## Comparison of density and volume per atom across crystals of space group P-3m1 that contain nitrogen

This page collects the density and volume per atom of 16 crystals of space group P-3m1 that contain nitrogen, as calculated with PBE in VASP. The mean atomic mass depends only on the formula, so it is not an outcome of the calculations.

| crystal | density (g/cm³) | volume per atom (Å³) | mean atomic mass (u) |
|---|---|---|---|
| ZnSnN2 | 7.3 | 12.1 | 53 |
| Ge2SnN2 | 6.3 | 15.4 | 58 |
| Mg2Ge3N | 4.6 | 16.9 | 47 |
| MnRuN2 | 8.4 | 9.1 | 46 |
| Sc2AlN3 | 4.2 | 10.5 | 26 |
| Li3ZrN2 | 4.3 | 9.1 | 23 |
| ScGa2N3 | 4.9 | 12.7 | 38 |
| Hf7N | 13.1 | 20.0 | 158 |
| LiGe4N3 | 5.3 | 13.4 | 42 |
| Zn2GeN3 | 6.8 | 10.0 | 41 |
| Sc2GaN3 | 5.1 | 10.9 | 34 |
| Ca4Ge2N | 3.0 | 24.9 | 46 |
| Ca2Sn2N | 4.6 | 23.8 | 66 |
| B2N | 3.0 | 6.6 | 12 |
| Zr2TiN3 | 6.7 | 11.3 | 45 |
| ZrAg2N2 | 7.9 | 14.2 | 67 |

The volume per atom ranges from 6.6 Å³ for B2N up to 24.9 Å³ for Ca4Ge2N. Broadly speaking, crystals whose volume per atom is larger mostly have a higher mean atomic mass too. Comparing Ca4Ge2N and ZrAg2N2 shows an exception. The volume per atom is larger for Ca4Ge2N (24.9 Å³) than for ZrAg2N2 (14.2 Å³). The mean atomic mass, however, is lower for Ca4Ge2N (46 u) than for ZrAg2N2 (67 u). Another counter-example: although ScGa2N3 has a larger volume per atom than MnRuN2 (12.7 Å³ and 9.1 Å³ respectively), its mean atomic mass is lower, at 38 u compared with 46 u.